## Gap between filled and empty levels and defect formation energy in a set of point defects in crystals that contain selenium

Listed here are 20 point defects in crystals that contain selenium together with their gap between filled and empty levels and defect formation energy, each value having been calculated at the r2SCAN+D3(BJ) level in GPAW.

```
crystal    crystal structure                                                defect  gap between filled and empty levels (eV)  defect formation energy (eV)
Hf4TeSe7                  Pm            Hf vacancy (site 4 of 4), cell of 23 atoms                                       0.0                          7.12
SnSe2              CdI2 type                   Sn-on-Se antisite, cell of 27 atoms                                       0.0                          3.68
Mo2SeS3                P-3m1             S vacancy (site 1 of 3), cell of 35 atoms                                       0.0                          3.41
In2SeS                 P-3m1  In vacancy (next to 1 In and 3 Se), cell of 31 atoms                                       0.0                          3.19
TiSnSeS3                P3m1                   Sn-on-Ti antisite, cell of 24 atoms                                       0.0                          3.16
In2TeSe                 P3m1            Se vacancy (site 1 of 2), cell of 31 atoms                                       0.4                          3.05
Sn2SeS3                 P3m1                     Kr interstitial, cell of 25 atoms                                       1.0                          2.83
PtSnSe2S2               P2/m                          Se vacancy, cell of 23 atoms                                       0.3                          2.13
Ga8Se5S3                P3m1                     Ga interstitial, cell of 49 atoms                                       0.0                          2.12
Mo2TeSeS2               P3m1                          Te vacancy, cell of 23 atoms                                       0.0                          1.92
Sb6Te8Se                  Cm            Te vacancy (site 4 of 5), cell of 29 atoms                                       0.3                          1.58
NbGaSe2S2                 Pm             S vacancy (2-fold site), cell of 23 atoms                                       0.2                          1.34
PtSn3Se8                P2/m                     Pt interstitial, cell of 25 atoms                                       0.2                          1.05
W2Se3S                 P-6m2                    Se-on-S antisite, cell of 36 atoms                                       0.7                          0.48
Mo2Se3S                 P3m1                    Se-on-S antisite, cell of 24 atoms                                       0.9                          0.41
Ga4Te3Se                P3m1                   Te-on-Se antisite, cell of 32 atoms                                       0.6                          0.35
GaInSeS                P-6m2                   In-on-Ga antisite, cell of 32 atoms                                       1.2                          0.15
AlSe                    C2/m                     Se interstitial, cell of 37 atoms                                       2.0                         −0.39
Sn4SeS7                   Cm                      O interstitial, cell of 25 atoms                                       0.9                         −0.44
ZrSeS                   P3m1                    S-on-Se antisite, cell of 27 atoms                                       1.0                         −0.45
```

As a rule, those crystals whose gap between filled and empty levels is larger have a defect formation energy that is lower. Not every pair follows the trend. The Kr interstitial in Sn2SeS3, whose gap between filled and empty levels is larger than that of the Pt interstitial in PtSn3Se8 (1.0 eV versus 0.2 eV), has a defect formation energy of 2.83 eV, which is higher than the 1.05 eV found for the Pt interstitial in PtSn3Se8.

The same irregularity appears in the comparison of the Se vacancy in In2TeSe with the Te vacancy in Mo2TeSeS2, where the Se vacancy in In2TeSe combines the larger gap between filled and empty levels (0.4 eV, against 0.0 eV) with a defect formation energy that is higher (3.05 eV, against 1.92 eV). Of all the entries, the Hf vacancy in Hf4TeSe7 shows the highest defect formation energy (7.12 eV) and the S-on-Se antisite in ZrSeS the lowest (−0.45 eV).

The defects are neutral, and their energies refer to atoms exchanged with the pure elements.